For 10 point defects in crystals that contain titanium, the change in volume per atom and distance to the site's neighbours given below were obtained from r2SCAN+rVV10 calculations performed in the unnamed code.

\begin{tabular}{lrrrr}
\hline
crystal & crystal structure & defect & change in volume (\%) & mean distance to neighbours (Å) \\
\hline
ZrTiO4 & P2/c & Hf-doped, cell of 36 atoms & -0.220 & 2.067 \\
Ti2GaPt2Sb & I-42d & V-doped, cell of 24 atoms & -0.242 & 2.863 \\
Ti2Rh & I4/mmm & 10\% Nb & 1.054 & 2.902 \\
TiS2 & I4\_1/amd & Nb-doped, cell of 24 atoms & 0.307 & 2.454 \\
TiO2 & Pnma & In-doped, cell of 24 atoms & 4.074 & 2.124 \\
TiSiC2 & R3m & Hf-doped, −1\% biaxial strain in the (0001) plane, cell of 64 atoms & 0.387 & 2.106 \\
Ti2O & CdI2 type & Mn-doped, cell of 27 atoms & -0.058 & 2.311 \\
Ti2Al2Cu2PtIr & P-4m2 & Si-doped, cell of 32 atoms & -0.447 & 2.603 \\
Li2TiF6 & P4\_2/mnm & Fe-doped, cell of 36 atoms & -0.370 & 1.834 \\
SrTiO3 & I4/mcm & Ag-doped, cell of 40 atoms & 1.060 & 2.031 \\
\hline
\end{tabular}

The table reveals no consistent connection between change in volume per atom and distance to the site's neighbours. For Ti2Rh with 10% Nb and Ag-doped SrTiO3, the change in volume per atom is almost the same (1.054 % versus 1.060 %), whereas the distance to the site's neighbours differs distinctly (2.902 Å versus 2.031 Å). With 4.074 %, In-doped TiO2 shows the largest change in volume per atom of the crystals listed, whereas Si-doped Ti2Al2Cu2PtIr shows the smallest change in volume per atom, -0.447 %.